# Calculated volume per atom, formation energy and density of crystals that contain tungsten

Calculations with r2SCAN, performed in the unnamed plane-wave code, provide the volume per atom, formation energy and density of the 10 crystals that contain tungsten gathered in the following table. Unlike the other columns, the mean atomic mass is fixed by the formula and needs no calculation.

\begin{tabular}{lrrrr}
\hline
crystal & volume per atom (Å³) & mean atomic mass (u) & formation energy (eV/atom) & density (g/cm³) \\
\hline
Nb3WO8 (C2/m) & 11.58 & 49.2 & -2.5490 & 7.1 \\
Ta3WO8 (C2/m) & 11.55 & 71.2 & -2.5932 & 10.2 \\
VW2Ge6 (C2/m) & 14.86 & 94.9 & 0.0437 & 10.6 \\
Zr2TaWN2 (P4mm) & 14.78 & 95.9 & -0.5448 & 10.8 \\
WMo3N4 (P3m1) & 10.02 & 66.0 & -0.4504 & 10.9 \\
W3Si4 (I4/mmm) & 13.74 & 94.8 & -0.2706 & 11.5 \\
TiTaWC (P-6m2) & 14.11 & 106.2 & -0.2997 & 12.5 \\
WN (wurtzite) & 11.68 & 98.9 & -0.1306 & 14.1 \\
W5Mo4 (P-3m1) & 15.78 & 144.8 & -0.0049 & 15.2 \\
TaW6Mo (R-3m) & 16.08 & 172.5 & -0.0607 & 17.8 \\
\hline
\end{tabular}

Among these crystals, VW2Ge6 has the highest formation energy, at 0.0437 eV/atom, while Ta3WO8 has the lowest, at -2.5932 eV/atom. In most cases, a crystal with a higher formation energy than another also has a larger volume per atom. An example of an exception is provided by WN and Zr2TaWN2. The formation energy is higher for WN (-0.1306 eV/atom) than for Zr2TaWN2 (-0.5448 eV/atom), but the volume per atom is smaller for WN, at 11.68 Å³ against 14.78 Å³.